This table holds the maximum atomic spin moment, distance to the site's neighbours and maximum gap near the Fermi level of 8 point defects in crystals that contain nitrogen, calculated with PBE in VASP 6.6.1.

| crystal | crystal structure | defect | max. spin moment of an atom (μB) | mean distance to neighbours (Å) | max. gap near the Fermi level (eV) |
|---|---|---|---|---|---|
| Al5GaN6 | Cm | 8.33% C | 0.28 | 1.9639 | 2.9 |
| MgHfN2 | I-42d | Al-doped, cell of 32 atoms | 0.12 | 1.9322 | 2.5 |
| MgZnSi2N4 | P2_1 | 12.5% C | 0.32 | 1.8251 | 2.4 |
| Mg2SiSnN4 | C2 | Al-doped, cell of 32 atoms | 0.13 | 1.9151 | 2.2 |
| Mg2SiGeN4 | Pc | C-doped, cell of 32 atoms | 0.34 | 2.0194 | 2.1 |
| GaAlN2 | C222 | Hg-doped, −0.5% biaxial strain in the (110) plane, cell of 32 atoms | 0.10 | 2.2256 | 1.7 |
| Si3Ge3N8 | Pm | Se-doped, cell of 28 atoms | 0.25 | 2.4304 | 1.4 |
| ScAlIn2N4 | P-42m | Hg-doped, cell of 32 atoms | 0.10 | 2.3308 | 0.8 |

Of all entries, Se-doped Si3Ge3N8 comes out with the largest distance to the site's neighbours (2.4304 Å). The smallest distance to the site's neighbours is that of MgZnSi2N4 with 12.5% C, at 1.8251 Å. On the whole, the distance to the site's neighbours is smaller where the maximum gap near the Fermi level is larger. One pair that does not fit is Al5GaN6 with 8.33% C (maximum gap near the Fermi level 2.9 eV, distance to the site's neighbours 1.9639 Å) and MgZnSi2N4 with 12.5% C (maximum gap near the Fermi level 2.4 eV, distance to the site's neighbours 1.8251 Å). The maximum gap near the Fermi level of Al5GaN6 with 8.33% C is larger, and still its distance to the site's neighbours is larger.